Calculated minimum optical phonon frequency, bulk modulus, c-axis Drude plasma energy and c-axis product of resistivity and mean free path of crystals that contain tungsten

The following table gathers calculated values of the minimum optical phonon frequency, bulk modulus, c-axis Drude plasma energy and c-axis product of resistivity and mean free path for 13 crystals that contain tungsten. All of them come from r2SCAN calculations carried out in the unnamed plane-wave code.

\begin{tabular}{lrrrr}
\hline
crystal & min. optical phonon at Γ (cm⁻¹) & bulk modulus (GPa) & c-axis Drude plasma energy (eV) & c-axis product of resistivity and mean free path (×10⁻¹⁶ Ω m²) \\
\hline
W2MoC3 (P-6m2) & 151 & 390 & 3.2 & 27.9 \\
W2SiGe (P-6m2) & 148 & 221 & 4.6 & 13.6 \\
TaWC (P3m1) & 138 & 300 & 6.2 & 10.1 \\
WMoC (R3m) & 136 & 316 & 5.3 & 11.5 \\
TaWMoP3 (P3m1) & 126 & 229 & 5.2 & 10.5 \\
ZrWN (P3m1) & 123 & 245 & 5.5 & 12.1 \\
WMoC (I4\_1md) & 121 & 314 & 4.6 & 12.0 \\
Nb3W (P4/mmm) & 108 & 203 & 8.1 & 5.4 \\
HfVWC2 (R3m) & 101 & 251 & 4.3 & 15.7 \\
TaVWC2 (R3m) & 97 & 298 & 6.6 & 6.4 \\
TaWGe (P3m1) & 87 & 180 & 5.1 & 11.4 \\
TaWN (P3m1) & 69 & 319 & 7.9 & 5.6 \\
CuRuW2 (I4/mmm) & 36 & 285 & 4.1 & 13.5 \\
\hline
\end{tabular}

The bulk modulus does not follow the minimum optical phonon frequency in any recognisable way across this set. A word of caution is in order. Such calculations do not establish that all of these crystals can be made, and some exist only on paper.